We calculate degree of spin polarisation near the Fermi level, net spin moment per atom and formation energy for 9 crystals of space group Fm-3m with r2SCAN, using the unnamed code, and list them below.

```
crystal    degree of spin polarisation (%)  net moment per atom (μB)  formation energy (eV/atom)
HfCoF6                              100.00                     0.375                       -3.30
La2AlRuO6                            98.63                     0.100                       -2.92
Ba2TiRuO6                           100.00                     0.200                       -2.73
Ba2NaOsO6                            92.40                     0.099                       -2.21
NaCa2OsO6                            91.17                     0.100                       -1.99
KCa2OsO6                             91.02                     0.100                       -1.75
Fe7Ni                                72.75                     2.546                        0.07
Fe7Co                                71.41                     2.675                        0.09
TiCu7                                56.79                     0.124                        0.09
```

As a rule, where the degree of spin polarisation near the Fermi level is higher, the formation energy is lower. Not every pair follows the rule. The degree of spin polarisation near the Fermi level of Ba2TiRuO6 is higher than that of La2AlRuO6, 100.00 % against 98.63 %, yet its formation energy, -2.73 eV/atom, is higher than that of La2AlRuO6, -2.92 eV/atom. Splitting the table gives a mean formation energy of -2.32 eV/atom for the 5 crystals that contain oxygen and -0.76 eV/atom for the rest.